Mean nearest-neighbour distance and band gap of crystals of space group Cmmm that contain oxygen

Listed below are the mean nearest-neighbour distance and band gap of 7 crystals of space group Cmmm that contain oxygen, as calculated with PBEsol in CP2K 2026.2. The mean atomic mass is taken from the formula of each crystal rather than from the calculations.

| crystal | mean atomic mass (u) | mean nearest-neighbour distance (Å) | band gap (eV) |
|---|---|---|---|
| Ba2I2O | 109 | 3.042 | 2.39 |
| Sr2I2O | 89 | 2.884 | 2.25 |
| Ca2I2O | 70 | 2.707 | 1.63 |
| La3ScAl2O9 | 44 | 2.041 | 2.86 |
| NbInO4 | 45 | 2.012 | 1.91 |
| HfSi2SnO8 | 40 | 1.851 | 2.47 |
| BiPO4 | 51 | 1.828 | 0.00 |

Of all crystals here, BiPO4 comes out with the smallest mean nearest-neighbour distance, 1.828 Å. At the other end is Ba2I2O, with 3.042 Å. In most cases, the crystal with the higher mean atomic mass also has the larger mean nearest-neighbour distance. An exception: BiPO4 has a mean atomic mass of 51 u and La3ScAl2O9 one of 44 u, so the mean atomic mass of BiPO4 is higher. Even so, the mean nearest-neighbour distance of BiPO4 (1.828 Å) is smaller than that of La3ScAl2O9 (2.041 Å). The mean nearest-neighbour distance increases step by step through the series Ca2I2O 2.707 Å, Sr2I2O 2.884 Å, Ba2I2O 3.042 Å.